PBE calculations in VASP gave the volume per atom, net spin moment per atom and formation energy listed here for 10 crystals of space group P6_3/mmc. Densities from PBE are usually slightly too low, since its volumes are slightly larger than measured.

| crystal | volume per atom (Å³) | net moment per atom (μB) | formation energy (eV/atom) |
|---|---|---|---|
| K5NiAs2 | 34.0 | 0.13 | -0.29 |
| Sr3AlCo8 | 16.7 | 0.86 | 0.22 |
| Ca3Li10Fe2 | 21.9 | 0.34 | 0.17 |
| SrLi2Fe2 | 19.2 | 0.96 | 0.42 |
| Mn3W2Si | 12.7 | 0.70 | -0.23 |
| Y3Cr7B2 | 14.5 | 0.01 | 0.14 |
| Zr2VMo3 | 17.9 | 0.00 | -0.12 |
| Zr4Mn3Mo5 | 17.0 | 0.00 | -0.13 |
| BaCo9As3P2 | 13.8 | 0.00 | -0.40 |
| Ni3Mo2Si | 12.2 | 0.00 | -0.34 |

Averaged over the 3 crystals that contain molybdenum, the net spin moment per atom is 0.00 μB, against 0.43 μB for the remainder. Broadly, net spin moment per atom and formation energy rise together, so a larger net spin moment per atom usually means a higher formation energy. The trend fails for K5NiAs2 against Zr2VMo3. With the larger net spin moment per atom (0.13 μB against 0.00 μB), K5NiAs2 has the lower formation energy (-0.29 eV/atom against -0.12 eV/atom).